## Calculated lattice parameter c, lattice parameter b and volume per atom for crystals of space group Pmm2 that contain oxygen

This section reports calculated values of the lattice parameter c, lattice parameter b and volume per atom for 6 crystals of space group Pmm2 that contain oxygen. All calculations were carried out in ABINIT at the PBE level.

| crystal | c (Å) | b (Å) | volume per atom (Å³) |
|---|---|---|---|
| BaSrHfTiO6 | 4.1687 | 5.7353 | 13.703 |
| Ba2TiSnO6 | 4.1892 | 8.1485 | 14.013 |
| BaSrZrTiO6 | 4.2100 | 5.7554 | 13.928 |
| BaTi2PbO6 | 4.6085 | 7.7836 | 13.979 |
| TiSnPb2O6 | 4.9712 | 7.7357 | 14.876 |
| SiGe3O8 | 5.6879 | 6.2391 | 9.218 |

Knowledge of the lattice parameter c of a crystal in this table gives little indication of its lattice parameter b. Although the lattice parameter c of BaSrHfTiO6 (4.1687 Å) is close to that of Ba2TiSnO6 (4.1892 Å), the two differ clearly in lattice parameter b, with 5.7353 Å against 8.1485 Å.

Calculations of this kind do not show whether all of these crystals can be made. Some of them exist only on paper.